# Crystals that contain aluminium: density, mean nearest-neighbour distance and formation energy

For this exercise I calculated the density, mean nearest-neighbour distance and formation energy of 10 crystals that contain aluminium with MACE-MPA-0, running MACE, and collected the results in the table below. The mean atomic mass column is taken from the formula, not from the calculations.

```
crystal     structure  density (g/cm³)  mean nearest-neighbour distance (Å)  formation energy (eV/atom)  mean atomic mass (u)
AlCuAg2         I-4m2             8.15                                2.778                       -0.04                 76.57
AlCuAs2P2          C2             4.30                                2.366                       -0.04                 50.39
Al4Ga2As5P         Cm             3.91                                2.450                       -0.46                 54.41
MgAl2O4           R3m             3.49                                1.880                       -3.08                 20.32
AlGaHgO4          R3m             7.25                                1.984                       -1.76                 51.61
Mn3AlIr4        Im-3m            14.21                                2.632                       -0.40                120.08
Al3Rh2Ru        P-3m1             7.95                                2.591                       -0.99                 64.64
VCr2AlSe6          R3             5.28                                2.533                       -0.64                 65.57
Al2GaInN4        P2/m             6.12                                2.109                       -0.46                 36.82
Al4Ga            C2/m             3.53                                2.846                        0.01                 35.53
```

Crystals with a higher formation energy mostly have a larger mean nearest-neighbour distance as well. There are exceptions, such as AlCuAs2P2 and Al3Rh2Ru: AlCuAs2P2 has the higher formation energy (-0.04 eV/atom against -0.99 eV/atom), yet its mean nearest-neighbour distance is smaller (2.366 Å against 2.591 Å).